Here are the outward shift of the neighbours and defect formation energy for 15 point defects in crystals that contain oxygen. All values were calculated with rev-vdW-DF2, using VASP.

```
crystal,crystal structure,defect,mean outward shift of neighbours (Å),defect formation energy (eV)
MgPbO2,P4mm,"Mg vacancy (site 3 of 3), cell of 23 atoms",0.0,7.116
NiPO3,C2/m,"Ni-on-P antisite, cell of 30 atoms",-0.2,2.600
SiO2,I4/mcm,"O vacancy, cell of 23 atoms",0.0,1.747
Hg2SO4,P2/c,"Hg vacancy, cell of 27 atoms",-0.1,2.158
MgSn3O4,I4mm,"Mg-on-Sn antisite (site 2 of 2), cell of 32 atoms",0.1,-1.925
Al2CdSnO6,P-3m1,"O vacancy (next to 3 Al), cell of 29 atoms",0.0,6.446
CrBrO,Pmmn,"Br vacancy, cell of 23 atoms",0.0,2.471
BiClO,P4/nmm,"Cl vacancy, cell of 23 atoms",0.0,3.514
BiBrO,P4/nmm,"Bi vacancy, cell of 23 atoms",0.2,6.765
AlCoBi2O6,Pmm2,"O vacancy (next to 2 Al), cell of 29 atoms",0.2,2.757
MgO,rock salt,"O vacancy, cell of 31 atoms",0.0,7.250
CrClO,Pmmn,"O vacancy, cell of 23 atoms",0.0,4.984
GeSnO2,P4/nmm,"O vacancy (next to 4 Sn), cell of 31 atoms",-0.1,4.114
PbO,P4/nmm,"Pb vacancy, −1.5% biaxial strain in the (001) plane, cell of 31 atoms",0.2,1.683
Mg3H4O5,P-3m1,"Mg vacancy (site 2 of 2), cell of 47 atoms",0.2,9.757
```

The defect formation energy ranges from -1.925 eV for the Mg-on-Sn antisite in MgSn3O4 to 9.757 eV for the Mg vacancy in Mg3H4O5. Knowing the defect formation energy of one of these crystals doesn't tell you much about its outward shift of the neighbours.

For these energies, the defects are taken as neutral, and any atoms added or removed are exchanged with the pure elements.